Calculations with WC, carried out in Elk, give the density of states near the Fermi level and Fermi velocity of the 10 crystals of the Cu3Au type listed below. Before these calculations, all structures were relaxed with PBE. As for the mean atomic mass, it follows from the formula rather than from the calculations.

| crystal | DOS within 0.2 eV of the Fermi level (states/eV per atom) | mean Fermi velocity (×10⁵ m/s) | mean atomic mass (u) |
|---|---|---|---|
| Cu3Ge | 0.331 | 9.53 | 66 |
| MnPd3 | 0.981 | 3.35 | 94 |
| FePd3 | 0.873 | 3.00 | 94 |
| Rh3Ge | 1.254 | 2.37 | 95 |
| HfRh3 | 0.923 | 4.14 | 122 |
| HfAg3 | 1.163 | 3.39 | 126 |
| Pd3Pt | 1.983 | 2.67 | 129 |
| NbIr3 | 0.403 | 5.92 | 167 |
| HfIr3 | 0.717 | 4.85 | 189 |
| TaIr3 | 0.369 | 6.00 | 189 |

A tendency can be seen for the Fermi velocity to be lower in crystals whose density of states near the Fermi level is higher. Against this trend, HfAg3 has a higher density of states near the Fermi level than FePd3 (1.163 states/eV per atom and 0.873 states/eV per atom), but a Fermi velocity that is higher, 3.39 ×10⁵ m/s as opposed to 3.00 ×10⁵ m/s. Taken on their own, the 3 crystals that contain iridium give a mean density of states near the Fermi level of 0.496 states/eV per atom, against 1.073 states/eV per atom for the rest.